We calculated the band gap and effective electron mass of 8 crystals that contain fluorine with PW91 in FLEUR. The table collects the results. Before the calculations, each structure was relaxed with PBEsol. The column of mean atomic mass comes from the formula, not from the calculations.

| crystal | structure | mean atomic mass (u) | band gap (eV) | electron mass (mₑ) |
|---|---|---|---|---|
| CsF | rock salt | 76 | 5.627 | 0.408 |
| SrPbF4 | R-3m | 62 | 4.635 | 0.607 |
| BaSrF4 | R-3m | 50 | 6.904 | 0.499 |
| AgHF2 | R-3m | 37 | 1.585 | 0.562 |
| KMgF3 | cubic perovskite | 24 | 7.361 | 0.519 |
| AlF3 | ReO3 type | 21 | 7.739 | 0.556 |
| Na2LiF3 | Immm | 18 | 6.832 | 0.626 |
| NaLi2F3 | Immm | 16 | 7.654 | 0.722 |

Where the effective electron mass is larger, the mean atomic mass is mostly lower. SrPbF4 runs against this tendency: its effective electron mass is larger than that of KMgF3 (0.607 mₑ vs. 0.519 mₑ), but its mean atomic mass is higher (62 u vs. 24 u). Calculated band gaps at the PW91 level generally underestimate measured ones.